Here we turn to 6 sheets that contain antimony, whose ionisation energy and electron affinity were calculated with PBE+D3. All calculations were made in SIESTA 5.4.2, and the table below sets out the results. The structures used here are not relaxed with the present method but had been relaxed earlier with PBE+D3(BJ).

```
crystal,ionisation energy (eV),electron affinity (eV)
BiSb3Te6,4.66,4.2
BiSbTe3,4.80,4.3
BiSbTe2Se,4.81,4.3
Bi4Sb2Te9,4.86,4.3
Bi5SbTe8Se,4.91,4.4
MgSbSe3,5.99,5.0
```

The highest ionisation energy in the table belongs to MgSbSe3 (5.99 eV), the lowest to BiSb3Te6 (4.66 eV). On the whole, the electron affinity is larger where the ionisation energy is higher. This is a tendency, not a strict law. Averaged over the 3 crystals that contain selenium, the ionisation energy comes to 5.24 eV, compared with 4.77 eV for the rest.